### Net spin moments per atom of crystals that contain hydrogen

The table below lists net spin moments per atom for 10 crystals that contain hydrogen, calculated with PBEsol in Quantum ESPRESSO 7.5. The mean atomic mass is not a calculated result. It follows from the formula.

```json
[
  {"crystal": "CrH12IN4Cl2", "structure": "C2/m", "net moment per atom (μB)": 0.150, "mean atomic mass (u)": 15.90},
  {"crystal": "Cs2MnH6", "structure": "Fm-3m", "net moment per atom (μB)": 0.333, "mean atomic mass (u)": 36.31},
  {"crystal": "CoH", "structure": "rock salt", "net moment per atom (μB)": 0.598, "mean atomic mass (u)": 29.97},
  {"crystal": "CrHO2", "structure": "Cm", "net moment per atom (μB)": 0.000, "mean atomic mass (u)": 21.25},
  {"crystal": "Cs2MnH3F3", "structure": "Fmm2", "net moment per atom (μB)": 0.333, "mean atomic mass (u)": 42.31},
  {"crystal": "MnHO2", "structure": "Pnma", "net moment per atom (μB)": 0.999, "mean atomic mass (u)": 21.99},
  {"crystal": "CrH2", "structure": "I4/mmm", "net moment per atom (μB)": 0.000, "mean atomic mass (u)": 18.00},
  {"crystal": "TiCdH3F3", "structure": "Pmmm", "net moment per atom (μB)": 0.049, "mean atomic mass (u)": 27.54},
  {"crystal": "VCuHI2", "structure": "P2/m", "net moment per atom (μB)": 0.000, "mean atomic mass (u)": 73.86},
  {"crystal": "InFeH2O4", "structure": "Amm2", "net moment per atom (μB)": 0.000, "mean atomic mass (u)": 29.58}
]
```

Across these crystals, mean atomic mass and net spin moment per atom vary without a clear connection. Of the crystals, 3 contain manganese. Their net spin moment per atom averages 0.555 μB, against 0.114 μB for the remainder.